Calculations with SevenNet-0, run in SevenNet 0.13.0, gave the formation energy, volume per atom, density and shear modulus of 10 crystals that contain cobalt, which are listed in the table.

| crystal | formation energy (eV/atom) | volume per atom (Å³) | density (g/cm³) | shear modulus (GPa) |
|---|---|---|---|---|
| Rb2Co3S4 (Fmmm) | −0.610 | 21.199 | 4.1 | 9.8 |
| LiCoIrSi (F-43m) | −0.541 | 11.556 | 10.3 | 57.5 |
| Co3PdSi8 (Cmmm) | −0.425 | 13.687 | 5.1 | 10.9 |
| LiGa2Co (Heusler) | −0.313 | 12.735 | 6.7 | 18.1 |
| Ta2VCo6Ni3 (R3m) | −0.254 | 11.800 | 11.1 | 57.6 |
| CoPtW8Si2 (P422) | −0.131 | 14.900 | 16.5 | 55.4 |
| Fe2Co3Ni6Pt (Pm) | −0.015 | 11.329 | 10.2 | 56.8 |
| Fe2Co3Ni3 (R-3m) | −0.010 | 10.876 | 8.9 | 42.2 |
| Mn2FeCo (P4/mmm) | 0.012 | 11.244 | 8.3 | 57.8 |
| Co6PdIr3 (Pm) | 0.086 | 12.573 | 13.7 | 68.3 |

Crystals with a higher density mostly had a higher shear modulus as well. Against this tendency, CoPtW8Si2 had a higher density than Mn2FeCo (16.5 g/cm³ against 8.3 g/cm³) but a shear modulus that was lower (55.4 GPa against 57.8 GPa). The shear modulus ranged from 9.8 GPa for Rb2Co3S4 to 68.3 GPa for Co6PdIr3, so these two crystals had the lowest and the highest shear modulus in the set.